For each of 18 point defects in crystals that contain germanium, the defect formation energy and outward shift of the neighbours were calculated with MACE-MPA-0, using MACE, and are entered in the table.

| crystal | crystal structure | defect | defect formation energy (eV) | mean outward shift of neighbours (Å) |
|---|---|---|---|---|
| SiGe4 | R-3m | Si-on-Ge antisite (site 4 of 4), cell of 30 atoms | 0.020 | -0.04 |
| Si9Ge | I-4m2 | Ge-on-Si antisite (site 4 of 5), cell of 50 atoms | 0.052 | 0.03 |
| Ge2Sn4Te5Se | P3m1 | Ge-on-Te antisite (site 1 of 5), cell of 36 atoms | 1.282 | -0.31 |
| Si2GeN4 | Imma | Ge vacancy, cell of 55 atoms | 4.061 | 0.12 |
| Si7Ge | Cm | Si-on-Ge antisite, cell of 32 atoms | -0.052 | -0.03 |
| SiGe7Sn4 | P3m1 | Sn-on-Ge antisite (site 1 of 7), cell of 36 atoms | 0.325 | 0.13 |
| Mg2SiGeN4 | Pc | Ge-on-N antisite (site 2 of 4), cell of 32 atoms | 5.269 | 0.34 |
| Si5Ge | Cm | Ge-on-Si antisite (site 5 of 10), cell of 36 atoms | 0.140 | 0.03 |
| WSiGe | Cmmm | W vacancy (next to 4 Ge and 6 Si), cell of 35 atoms | 2.335 | -0.03 |
| GeSnAsP | Cm | Sn-on-P antisite, cell of 36 atoms | 0.296 | 0.19 |
| Mg2SiGeO6 | R3 | Mg-on-Ge antisite, cell of 40 atoms | 1.306 | 0.11 |
| NiGe2 | fluorite | Ge-on-Ni antisite, cell of 24 atoms | 2.294 | 0.15 |
| Si3GeO8 | C2 | Ge-on-Si antisite (site 1 of 2), cell of 24 atoms | 3.604 | 0.13 |
| Ag2GeO3 | Pmmn | Ag vacancy, cell of 23 atoms | 0.814 | 0.09 |
| Ge3SnPb2 | I-4m2 | Ge-on-Sn antisite, cell of 30 atoms | 0.101 | -0.16 |
| Si2GeSn | R3m | Ge-on-Sn antisite, cell of 52 atoms | -0.216 | -0.14 |
| Si5GeN8 | Cc | Si vacancy (site 3 of 5), cell of 27 atoms | 10.521 | 0.33 |
| Si2GeO6 | C2 | Si-on-Ge antisite, cell of 36 atoms | -3.558 | -0.13 |

There is a general tendency here for a higher defect formation energy to go with a larger outward shift of the neighbours. Compare the Ge-on-Te antisite in Ge2Sn4Te5Se with the Ge-on-Si antisite in Si9Ge: the Ge-on-Te antisite in Ge2Sn4Te5Se has the higher defect formation energy (1.282 eV against 0.052 eV) but the smaller outward shift of the neighbours (-0.31 Å against 0.03 Å). Although the Ge-on-Te antisite in Ge2Sn4Te5Se and the Mg-on-Ge antisite in Mg2SiGeO6 are close in defect formation energy, at 1.282 eV and 1.306 eV, their outward shifts of the neighbours of -0.31 Å and 0.11 Å are well apart. All defects here are neutral, and their energies are for exchange of atoms with the pure elements.